## Values of minimum direct gap and electron affinity for films that contain indium

Calculations with RPBE in SIESTA 5.4.2 gave minimum direct gap and electron affinity for 15 films that contain indium. The table collects the results. Before these calculations, all structures were relaxed with PBEsol.

```
crystal,crystal structure,film,minimum direct gap (eV),electron affinity (eV)
Y2AlInN4(11-20),P3m1,9.0 Å,1.25,2.086
YSc2InN4(100),I-4m2,9.3 Å,1.08,2.206
ScInN2(010),Pna2_1,10.6 Å,2.01,2.292
AlInSbP(11-20),R3m,4.2 Å,1.79,3.333
AlIn3P4(11-20),P3m1,10.2 Å,1.83,3.543
Ga4InSb5(11-20),R3m,8.8 Å,1.13,3.606
InCu3O2(0001),R-3m,6.5 Å,0.96,3.619
AlGa3In2As6(10-10),P31m,18.4 Å,0.97,3.691
ScGaInN3(11-20),P3m1,9.5 Å,0.20,3.942
AlInO3(010),Cc,12.1 Å,2.25,4.141
GaInN2(100),Pmn2_1,8.4 Å,0.97,4.175
AlIn2Cu3O6(100),C2/m,15.2 Å,0.72,4.234
In4AsP2N(11-20),R3m,10.1 Å,0.62,4.271
GaInAs2(11-20),R3m,6.2 Å,0.71,4.371
AlIn2AsP2(11-20),P3m1,6.1 Å,0.72,4.504
```

At 2.25 eV, AlInO3(010) has the largest minimum direct gap in the table. At the other end stands ScGaInN3(11-20), with 0.20 eV. A larger minimum direct gap mostly goes with a smaller electron affinity. This is a tendency, not a strict rule. The tendency fails for AlInO3(010) and YSc2InN4(100). The minimum direct gap is 2.25 eV for AlInO3(010) and 1.08 eV for YSc2InN4(100). The electron affinity is 4.141 eV for AlInO3(010) and 2.206 eV for YSc2InN4(100), so that of AlInO3(010) is larger. The 4 crystals that contain arsenic have a mean minimum direct gap of 0.76 eV. For the others the mean is 1.29 eV.